The table below collects the volumes per atom for 14 crystals of two elements, computed with SevenNet-l3i5 in SevenNet. The mean atomic mass column isn't a calculated result, since it simply follows from the formula.

```
crystal             mean atomic mass (u)  volume per atom (Å³)
FeCo3 (Pmm2)                       58.16                  10.9
RuRe (CsCl type)                  143.64                  14.4
RhIr3 (I4/mmm)                    169.89                  14.5
Al3Mo (I4/mmm)                     44.22                  15.2
Al2Si (CdI2 type)                  27.35                  15.7
TiAl2 (Cmmm)                       33.94                  15.9
TaMo5 (P2/m)                      110.12                  16.2
HfV2 (cubic Laves)                 93.46                  16.3
TaAs (rock salt)                  127.94                  18.0
YAl3 (P6_3/mmc)                    42.46                  19.8
Si2Ge (Imma)                       42.93                  21.5
InAg (Pm)                         111.34                  21.6
LiBi (R-3m)                       107.96                  24.6
Sr3Ga (Fm-3m)                      83.15                  37.4
```

Nothing in the table has a volume per atom above that of Sr3Ga, 37.4 Å³, or below that of FeCo3, 10.9 Å³. Sorting these crystals by volume per atom tells us nothing clear about their mean atomic mass. Similar volume per atom doesn't mean similar mean atomic mass, as TiAl2 (15.9 Å³) and TaMo5 (16.2 Å³) show with a mean atomic mass of 33.94 u and 110.12 u respectively.